For 15 crystals of space group Imma, the density, transverse speed of sound, volume per atom and bulk modulus were calculated with PET-OMat-S, using UPET 0.3.1. The values are given in the table below.

\begin{tabular}{lrrrr}
\hline
crystal & density (g/cm³) & transverse speed of sound (km/s) & volume per atom (Å³) & bulk modulus (GPa) \\
\hline
NbVC2 & 6.8 & 5.09 & 10.312 & 283.81 \\
VRu & 9.3 & 3.28 & 13.556 & 234.04 \\
NbCrMo & 8.5 & 2.39 & 15.653 & 212.73 \\
TiTaMo & 10.6 & 2.52 & 16.989 & 196.98 \\
NbCoCu & 9.0 & 2.92 & 13.302 & 179.09 \\
CoCu & 9.0 & 2.76 & 11.338 & 170.19 \\
MgGaInO4 & 5.4 & 3.36 & 12.051 & 139.60 \\
AlCoCu & 6.5 & 2.87 & 12.648 & 136.50 \\
CeCoRu & 10.1 & 1.08 & 16.397 & 128.78 \\
MnAlInCo & 7.4 & 2.52 & 14.405 & 108.82 \\
CaTi2S4 & 2.9 & 3.24 & 21.486 & 72.24 \\
GeSeS & 4.7 & 2.24 & 21.758 & 43.79 \\
TiSnSe4 & 5.2 & 1.88 & 25.707 & 32.28 \\
ZnSnH6 & 2.7 & 2.62 & 14.868 & 23.57 \\
KPbBi & 6.8 & 0.84 & 36.974 & 23.52 \\
\hline
\end{tabular}

NbVC2 is found to have the highest transverse speed of sound in the table (5.09 km/s), while KPbBi has the lowest (0.84 km/s). As a rule, the crystals with the larger volume per atom are those with the lower transverse speed of sound.

CaTi2S4 and MnAlInCo run against this tendency. Although CaTi2S4 has the larger volume per atom (21.486 Å³, compared with 14.405 Å³ for MnAlInCo), its transverse speed of sound of 3.24 km/s is higher than the 2.52 km/s of MnAlInCo. The mean transverse speed of sound is 3.47 km/s among the 3 crystals that contain niobium and 2.43 km/s among those that do not.